# The density of states near the Fermi level and maximum atomic spin moment of films that contain iron

This table gives the density of states near the Fermi level and maximum atomic spin moment of 13 films that contain iron. The figures were calculated, using LDA (VWN) within FLEUR. Structural relaxation was carried out earlier with PBE and not repeated for these calculations.

```
crystal	crystal structure	film	DOS within 0.2 eV of the Fermi level (states/eV per atom)	max. spin moment of an atom (μB)
FeNi3(111)	–	10 Å, Ni at the surface	0.927	2.91
Fe3Co2(001)	–	9 Å, Co at the surface	1.544	2.45
MnFeO2(001)	I4_1/amd	8.9 Å	0.682	4.12
Fe5Co6Ni9(111)	–	10 Å, Co at the surface	1.044	2.83
MnFe2CoNi2(001)	P2/m	6.1 Å	0.896	3.03
Fe2NiRu(110)	P4/mmm	6.3 Å	1.864	2.82
FePd3(111)	Cu3Au type	6.7 Å	1.027	3.31
MnFeNi2(110)	Pmmm	8.3 Å	0.882	3.56
FeCo(110)	CsCl type	12.1 Å	0.748	2.83
Fe4Co(001)	I4/mmm	21.4 Å	0.953	2.87
Fe2CoRh(001)	Cmcm	8.3 Å	0.844	3.00
FeRu(110)	CsCl type	10.5 Å	1.503	2.76
Fe3Cu2(001)	–	9 Å, Cu at the surface	0.956	2.44
```

The density of states near the Fermi level ranges from 0.682 states/eV per atom for MnFeO2(001) up to 1.864 states/eV per atom for Fe2NiRu(110). As a general trend, a crystal with a larger maximum atomic spin moment tends to have a lower density of states near the Fermi level. One case running against this is FePd3(111), whose maximum atomic spin moment (3.31 μB) exceeds that of FeCo(110) (2.83 μB) while its density of states near the Fermi level (1.027 states/eV per atom) is higher than that of FeCo(110) (0.748 states/eV per atom). Another counter-example is given by Fe2NiRu(110) and Fe3Cu2(001). Although Fe2NiRu(110) has a larger maximum atomic spin moment (2.82 μB, against 2.44 μB for Fe3Cu2(001)), its density of states near the Fermi level of 1.864 states/eV per atom is higher than the 0.956 states/eV per atom found for Fe3Cu2(001). The 3 crystals that contain manganese have a mean density of states near the Fermi level of 0.820 states/eV per atom, the others a mean of 1.141 states/eV per atom.